## Calculated outward shift of the neighbours and defect formation energy for phosphorus vacancies

The table lists outward shift of the neighbours and defect formation energy for 15 phosphorus vacancies, all calculated with PET-OMat-S in UPET 0.3.1.

```json
[
  {"crystal": "Al4GaP5", "crystal structure": "Imm2", "defect": "P vacancy (next to 3 Al and 1 Ga), cell of 29 atoms", "mean outward shift of neighbours (Å)": -0.11, "defect formation energy (eV)": 3.67},
  {"crystal": "Al4As3P", "crystal structure": "Pmm2", "defect": "P vacancy, cell of 31 atoms", "mean outward shift of neighbours (Å)": -0.11, "defect formation energy (eV)": 3.91},
  {"crystal": "AlGaInP3", "crystal structure": "P3m1", "defect": "P vacancy (next to 3 Al and 1 Ga), cell of 23 atoms", "mean outward shift of neighbours (Å)": -0.08, "defect formation energy (eV)": 3.65},
  {"crystal": "GaIn2P3", "crystal structure": "Imm2", "defect": "P vacancy (next to 2 Ga and 2 In), cell of 29 atoms", "mean outward shift of neighbours (Å)": 0.00, "defect formation energy (eV)": 2.43},
  {"crystal": "AlInSbP", "crystal structure": "P3m1", "defect": "P vacancy, cell of 35 atoms", "mean outward shift of neighbours (Å)": -0.20, "defect formation energy (eV)": 2.52},
  {"crystal": "In2AsP", "crystal structure": "R3m", "defect": "P vacancy, cell of 27 atoms", "mean outward shift of neighbours (Å)": -0.13, "defect formation energy (eV)": 2.15},
  {"crystal": "Al2AsP", "crystal structure": "R3m", "defect": "P vacancy, cell of 51 atoms", "mean outward shift of neighbours (Å)": -0.08, "defect formation energy (eV)": 3.90},
  {"crystal": "GaP", "crystal structure": "R-3m", "defect": "P vacancy, cell of 27 atoms", "mean outward shift of neighbours (Å)": 0.02, "defect formation energy (eV)": 1.78},
  {"crystal": "BaRu2P2", "crystal structure": "I4/mmm", "defect": "P vacancy, cell of 24 atoms", "mean outward shift of neighbours (Å)": 0.00, "defect formation energy (eV)": 4.44},
  {"crystal": "Ga2In5P7", "crystal structure": "Imm2", "defect": "P vacancy (site 1 of 4), cell of 27 atoms", "mean outward shift of neighbours (Å)": -0.09, "defect formation energy (eV)": 2.26},
  {"crystal": "In3AsP2", "crystal structure": "Pmm2", "defect": "P vacancy (site 1 of 3), cell of 23 atoms", "mean outward shift of neighbours (Å)": -0.15, "defect formation energy (eV)": 2.06},
  {"crystal": "Rh2P", "crystal structure": "antifluorite", "defect": "P vacancy, cell of 23 atoms", "mean outward shift of neighbours (Å)": 0.00, "defect formation energy (eV)": 2.66},
  {"crystal": "Na3P", "crystal structure": "P6_3/mmc", "defect": "P vacancy, cell of 23 atoms", "mean outward shift of neighbours (Å)": 0.07, "defect formation energy (eV)": 2.24},
  {"crystal": "Ga4P3N", "crystal structure": "P-4m2", "defect": "P vacancy (site 1 of 2), cell of 31 atoms", "mean outward shift of neighbours (Å)": -0.15, "defect formation energy (eV)": 2.74},
  {"crystal": "Ga4InP5", "crystal structure": "R3m", "defect": "P vacancy (site 5 of 5), cell of 29 atoms", "mean outward shift of neighbours (Å)": -0.13, "defect formation energy (eV)": 2.89}
]
```

Between the outward shift of the neighbours and the defect formation energy there is no clear connection in this set. The largest outward shift of the neighbours in the table is that of the P vacancy in Na3P (0.07 Å), the smallest that of the P vacancy in AlInSbP (−0.20 Å). Defects are neutral. Energies refer to atoms exchanged with the pure elements.